### Computed density of states near the Fermi level and maximum shift of a host atom for point defects in crystals that contain tantalum

Each row of the table is one of 12 point defects in crystals that contain tantalum. The columns give the density of states near the Fermi level and maximum shift of a host atom. These are results of PBEsol calculations in the unnamed plane-wave code.

<table>
<tr><th>crystal</th><th>crystal structure</th><th>defect</th><th>DOS within 0.4 eV of the Fermi level (states/eV per atom)</th><th>max. shift of a host atom (Å)</th></tr>
<tr><td>HfTa2NbC4</td><td>C2/m</td><td>Hf-on-Ta antisite, cell of 32 atoms</td><td>0.3</td><td>0.03</td></tr>
<tr><td>Ta3WMo2</td><td>Amm2</td><td>Ta vacancy (next to 4 Mo, 8 Ta and 2 W), cell of 23 atoms</td><td>0.8</td><td>0.09</td></tr>
<tr><td>ZrTa4C5</td><td>C2/m</td><td>O interstitial, cell of 31 atoms</td><td>0.3</td><td>0.33</td></tr>
<tr><td>Ba2NaTa3O9</td><td>P-3m1</td><td>B interstitial, cell of 31 atoms</td><td>0.2</td><td>1.29</td></tr>
<tr><td>HfTaNbC3</td><td>I4mm</td><td>Ta-on-Hf antisite, cell of 30 atoms</td><td>0.3</td><td>0.03</td></tr>
<tr><td>Ta8W</td><td>I4/mmm</td><td>H interstitial, cell of 28 atoms</td><td>1.1</td><td>0.07</td></tr>
<tr><td>TaW7N8</td><td>Pm</td><td>W vacancy (site 2 of 7), cell of 31 atoms</td><td>0.4</td><td>0.14</td></tr>
<tr><td>TaGe2</td><td>P6_222</td><td>Ta-on-Ge antisite, cell of 27 atoms</td><td>0.4</td><td>0.11</td></tr>
<tr><td>Zr2TaNb5N5</td><td>Pmm2</td><td>Zr vacancy (5-fold site), cell of 25 atoms</td><td>0.6</td><td>0.11</td></tr>
<tr><td>HfTaNb2C4</td><td>P4mm</td><td>Hf-on-Ta antisite, cell of 32 atoms</td><td>0.3</td><td>0.04</td></tr>
<tr><td>TaWMo</td><td>I4mm</td><td>H interstitial, cell of 28 atoms</td><td>0.4</td><td>0.05</td></tr>
<tr><td>TiTaC2</td><td>R-3m</td><td>Ti-on-Ta antisite, cell of 28 atoms</td><td>0.3</td><td>0.02</td></tr>
</table>

There is no clear link between the density of states near the Fermi level and the maximum shift of a host atom in this set.